Consider the 15 crystals that contain titanium in the table below, whose longitudinal speed of sound and maximum zone-centre phonon frequency without LO shift have been obtained from PET-OMAD-S calculations run in UPET.

```
crystal               longitudinal speed of sound (km/s)  max. phonon at Γ, no LO shift (cm⁻¹)
TiIr3 (Cu3Au type)                                  5.40                                   208
TiTaAg2 (P-6m2)                                     4.15                                   210
TiRu6Mo (P4/mmm)                                    6.18                                   232
Ti3Ta3Cu2Ru4 (P-3m1)                                4.77                                   238
TiNbCu6 (Pmm2)                                      5.27                                   268
Ti2TaAl5 (P4/mmm)                                   6.23                                   329
TiAl3 (I4/mmm)                                      7.83                                   334
Zr2TiTaSi8 (Amm2)                                   6.71                                   448
ZrHf3Ti2N6 (Pm)                                     6.52                                   589
Ti2NbN3 (I4/mmm)                                    8.31                                   593
ZrTiCN (P4/mmm)                                     8.46                                   656
Ti3AlN4 (P3m1)                                      8.65                                   667
Ti2VC3 (P-3m1)                                      9.34                                   687
Hf4Ti2CN5 (P-3m1)                                   6.21                                   705
TiWO5 (Pmn2_1)                                      6.19                                   976
```

The maximum zone-centre phonon frequency without LO shift is highest for TiWO5, at 976 cm⁻¹, and lowest for TiIr3, at 208 cm⁻¹. If we order the crystals by maximum zone-centre phonon frequency without LO shift, the longitudinal speed of sound mostly increases along the list, so a higher maximum zone-centre phonon frequency without LO shift tends to come with a higher longitudinal speed of sound. A case that runs against it is TiWO5, whose maximum zone-centre phonon frequency without LO shift of 976 cm⁻¹ exceeds the 334 cm⁻¹ of TiAl3, while its longitudinal speed of sound of 6.19 km/s is lower than the value for TiAl3, 7.83 km/s. Among the crystals, 3 contain carbon. Their mean maximum zone-centre phonon frequency without LO shift is 683 cm⁻¹, against 424 cm⁻¹ for the others.